Computed defect formation energy and maximum atomic spin moment for oxygen interstitials

For 6 oxygen interstitials we calculated the defect formation energy and maximum atomic spin moment with r2SCAN, using VASP. The results are collected in the table below.

```
crystal    crystal structure                            defect  defect formation energy (eV)  max. spin moment of an atom (μB)
TiVO3                    R3c  O interstitial, cell of 41 atoms                         -1.00                              2.31
FeNi                  P4/mmm  O interstitial, cell of 33 atoms                         -0.01                              2.93
Sr2AlMoO6              Fm-3m  O interstitial, cell of 41 atoms                          1.37                              0.71
LiCr3O8                 Pnnm  O interstitial, cell of 49 atoms                          1.62                              2.73
LiLa2FeO6                R-3  O interstitial, cell of 41 atoms                          1.89                              2.53
SrTiO3      cubic perovskite  O interstitial, cell of 41 atoms                          3.98                              1.08
```

Knowing the maximum atomic spin moment of a crystal in this set does not tell you much about its defect formation energy. The highest defect formation energy in the table belongs to the O interstitial in SrTiO3, and the lowest defect formation energy belongs to the O interstitial in TiVO3.

The defect energies are for neutral defects, with atoms exchanged against the pure elements.